### Computed minimum direct gaps across crystals that contain nitrogen

Using GPAW 26.7.0 with PBE0@PBE, we computed the minimum direct gaps for a set of 14 crystals that contain nitrogen, listed in the table that follows. Before these calculations, all structures had been relaxed with LDA. The column with the mean atomic mass needs no calculation, since it follows from the chemical formula.

```
crystal    structure  mean atomic mass (u)  minimum direct gap (eV)
Si3N4           P31c                    20                      6.9
Si2GeN4       P2_1/m                    26                      6.3
Ga3AlN4           Cm                    37                      4.6
Al2GaInN4        I-4                    37                      4.1
YAlGa2N4          Pm                    39                      4.1
GaN         wurtzite                    42                      4.1
GaN        NiAs type                    42                      3.9
HfSi4GeN8        R3m                    34                      3.6
InAlN2          P3m1                    42                      2.8
InAlN2           R3m                    42                      2.6
GaB2AsN2          Cm                    32                      2.4
AlIn5N6         P31m                    57                      2.0
In5BN6          P31m                    56                      1.8
GaIn2N3         P3m1                    57                      1.7
```

At the top of the range, the minimum direct gap of Si3N4 is largest, at 6.9 eV. At the bottom sits GaIn2N3, with 1.7 eV. On the whole, the minimum direct gap and the mean atomic mass run against each other: where the minimum direct gap is larger, the mean atomic mass tends to be lower. Compare GaN (wurtzite) with GaB2AsN2: the minimum direct gap is larger for GaN (wurtzite) (4.1 eV against 2.4 eV), while the mean atomic mass is higher (42 u against 32 u). The mean minimum direct gap is 5.6 eV among the 3 crystals that contain silicon and 3.1 eV among the rest.